Fermi velocity and density of states near the Fermi level of elemental crystals

Calculations with WC+SOC in Elk supplied the Fermi velocity and density of states near the Fermi level shown for the 11 elemental crystals in this table. The geometries are taken from an earlier relaxation carried out with PBE.

| crystal | structure | mean Fermi velocity (×10⁵ m/s) | DOS within 0.2 eV of the Fermi level (states/eV per atom) |
|---|---|---|---|
| Co | bcc | 3.156 | 1.512 |
| Ag | bcc | 13.591 | 0.293 |
| Ni | bcc | 2.460 | 1.769 |
| Ru | bcc | 3.511 | 1.993 |
| Bi | Pm-3m | 11.922 | 0.607 |
| Ru | fcc | 6.651 | 1.092 |
| In | Pm-3m | 12.910 | 0.564 |
| Au | fcc | 12.537 | 0.313 |
| Co | fcc | 3.615 | 1.198 |
| Fe | bcc | 3.849 | 0.970 |
| Pt | fcc | 3.829 | 1.665 |

The highest density of states near the Fermi level in the set belongs to Ru (bcc) (1.993 states/eV per atom), and the lowest belongs to Ag (0.293 states/eV per atom). On the whole, the density of states near the Fermi level runs against the Fermi velocity. Where the Fermi velocity is higher, the density of states near the Fermi level is usually lower. Among the crystals that break the pattern are Ru (bcc) and Co (bcc), where a higher Fermi velocity for Ru (bcc) (3.511 ×10⁵ m/s against 3.156 ×10⁵ m/s) goes with a higher density of states near the Fermi level (1.993 states/eV per atom against 1.512 states/eV per atom). Although Fe and Pt are almost equal in Fermi velocity (3.849 ×10⁵ m/s and 3.829 ×10⁵ m/s), they differ markedly in density of states near the Fermi level (0.970 states/eV per atom and 1.665 states/eV per atom).